# Table of shear modulus and longitudinal speed of sound for crystals of space group Immm

This table lists the shear modulus and longitudinal speed of sound of 8 crystals of space group Immm. All values were calculated with PET-MAD-S 1.6 in UPET 0.3.1.

| crystal | shear modulus (GPa) | longitudinal speed of sound (km/s) |
|---|---|---|
| Y2InN3 | 98.1 | 6.74 |
| Al2Sn | 11.8 | 4.04 |
| Hf3CN2 | 156.6 | 5.70 |
| Ba2SrS3 | 29.6 | 4.62 |
| VMo3 | 92.2 | 5.76 |
| YSc4N5 | 152.2 | 9.04 |
| TiV2C3 | 165.9 | 9.07 |
| Nb2VC3 | 158.1 | 8.06 |

Compare the shear modulus with the longitudinal speed of sound. On the whole, a higher shear modulus comes with a higher longitudinal speed of sound. Hf3CN2 and Y2InN3 break the pattern. Hf3CN2 has the higher shear modulus, at 156.6 GPa against 98.1 GPa. Its longitudinal speed of sound, 5.70 km/s, is lower than the 6.74 km/s of Y2InN3. Hf3CN2 and Nb2VC3 have nearly the same shear modulus, 156.6 GPa and 158.1 GPa. Their longitudinal speed of sound differs clearly: 5.70 km/s against 8.06 km/s.